For 11 crystals that contain zinc, the shear modulus, transverse speed of sound, elastic constant C44 and refractive index were calculated with PBEsol using Quantum ESPRESSO, and the results are collected in the following table.

```
crystal	structure	shear modulus (GPa)	transverse speed of sound (km/s)	C44 (GPa)	long-wavelength refractive index
ZnAlInSe4	I-4	21.7	2.08	27	2.748
MgZn5Se6	P3m1	24.8	2.23	20	2.645
Zn3CdSeS3	R3m	27.1	2.40	24	2.559
SrZnNF	P4/nmm	28.9	2.28	13	2.354
Zn2SeS	P3m1	30.6	2.51	25	2.575
Zn2SeS	P-4m2	31.3	2.54	43	2.602
ZnBeS2	P-4m2	46.6	3.66	61	2.398
MgZnO2	P-6m2	51.8	3.38	84	1.984
Ba2ZnWO6	Fm-3m	63.0	2.85	85	2.236
ZnO	rock salt	69.6	3.16	84	2.327
Zn2InPN4	I-4	84.0	3.73	116	2.447
```

In most cases, a crystal with a higher shear modulus has a lower refractive index. For Zn2InPN4 and MgZnO2 the tendency does not hold. With 84.0 GPa, the shear modulus of Zn2InPN4 is higher than the 51.8 GPa of MgZnO2, yet its refractive index, 2.447, is higher than 1.984.